Unnamed-code calculations with r2SCAN gave the mean nearest-neighbour distance, formation energy and density of the 15 crystals of space group P-6m2 in the table.

| crystal | mean nearest-neighbour distance (Å) | formation energy (eV/atom) | density (g/cm³) |
|---|---|---|---|
| Ni2AsBr | 2.465 | -0.140 | 6.89 |
| ScZrAg6 | 2.933 | -0.054 | 8.79 |
| ZnGa2PbO6 | 2.030 | -1.200 | 7.06 |
| RbKSr6 | 4.352 | 0.123 | 2.18 |
| In2AuSn | 2.942 | -0.010 | 9.17 |
| NbVRuC | 2.231 | -0.403 | 8.49 |
| Ta2P3 | 2.367 | -0.722 | 8.93 |
| CrMoP2 | 2.369 | -0.518 | 6.53 |
| Ti12Zn2TlSn | 2.870 | -0.129 | 6.23 |
| Cu5Pt3 | 2.427 | 0.041 | 13.60 |
| Lu2GaP3 | 2.702 | -0.975 | 7.06 |
| In2CdSnO6 | 2.069 | -1.492 | 6.72 |
| Ir9Mo | 2.704 | 0.008 | 21.11 |
| MgAg7 | 2.905 | -0.060 | 9.32 |
| Ca3HfAs2C | 2.622 | -0.651 | 4.52 |

Sorting by formation energy roughly sorts by mean nearest-neighbour distance as well, with larger mean nearest-neighbour distances mostly among crystals of higher formation energy. The tendency fails for Cu5Pt3 compared with Ti12Zn2TlSn. Its formation energy is higher (0.041 eV/atom against -0.129 eV/atom), but its mean nearest-neighbour distance is smaller (2.427 Å against 2.870 Å). No crystal in the table exceeds RbKSr6 in formation energy (0.123 eV/atom), and none falls below In2CdSnO6 (-1.492 eV/atom).

Such calculations cannot tell whether all of these crystals can be prepared. Some of them are known only on paper.